Calculated density, formation energy and lattice parameter a for crystals of space group P-42m that contain oxygen

This memo covers 7 crystals of space group P-42m that contain oxygen. For each one the table gives density, formation energy and lattice parameter a, as calculated with SevenNet-0 in SevenNet.

```
crystal    density (g/cm³)  formation energy (eV/atom)  a (Å)
Zr2HfSnO8             7.26                       -2.94  5.206
ZrHf2SnO8             8.34                       -2.99  5.118
InAgO                 6.32                       -0.36  5.110
HfSn3O8               7.76                       -2.04  5.103
ZrHf3O8               9.17                       -3.49  5.099
ZrHf2NbO8             8.20                       -3.16  5.089
CaMgZn2O4             3.93                       -2.06  4.854
```

In most cases a higher formation energy goes along with a lower density. Compare ZrHf2SnO8 with ZrHf2NbO8: ZrHf2SnO8 has the higher formation energy, -2.99 eV/atom against -3.16 eV/atom, and still its density is higher, 8.34 g/cm³ against 8.20 g/cm³. Crystals that contain zirconium (4 of them) average 8.24 g/cm³ in density, compared with 6.00 g/cm³ for the remainder. Although HfSn3O8 and CaMgZn2O4 nearly match in formation energy, at -2.04 eV/atom and -2.06 eV/atom, they are well apart in density, at 7.76 g/cm³ and 3.93 g/cm³.